The Young's modulus and elastic constant C44 of crystals of three elements

The table covers 11 crystals of three elements. Its columns give the Young's modulus and elastic constant C44. Every value comes from a calculation with PET-OMAD-S in UPET.

```
crystal	structure	Young's modulus (GPa)	C44 (GPa)
BaICl	P4/nmm	30.85	10.88
SrZrO3	cubic perovskite	224.63	69.55
WMoS6	P4/mmm	90.09	15.60
K3Cu3P2	R-3m	32.02	14.91
TaGaC2	P6_3mc	159.36	42.80
ZnHg5Te6	P31m	36.61	11.74
Zr3HfN4	P-6m2	362.95	138.92
Ga4AsP3	P-4m2	108.77	56.56
HfAl3B8	P6/mmm	291.63	54.06
Zr2TiN3	I4/mmm	346.88	106.18
Si4GeC5	P3m1	392.50	143.72
```

Where the elastic constant C44 is higher, the Young's modulus is mostly higher too. Check SrZrO3 and HfAl3B8 for yourself. SrZrO3 has the higher elastic constant C44 (69.55 GPa, against 54.06 GPa for HfAl3B8), yet its Young's modulus (224.63 GPa) is lower than that of HfAl3B8 (291.63 GPa).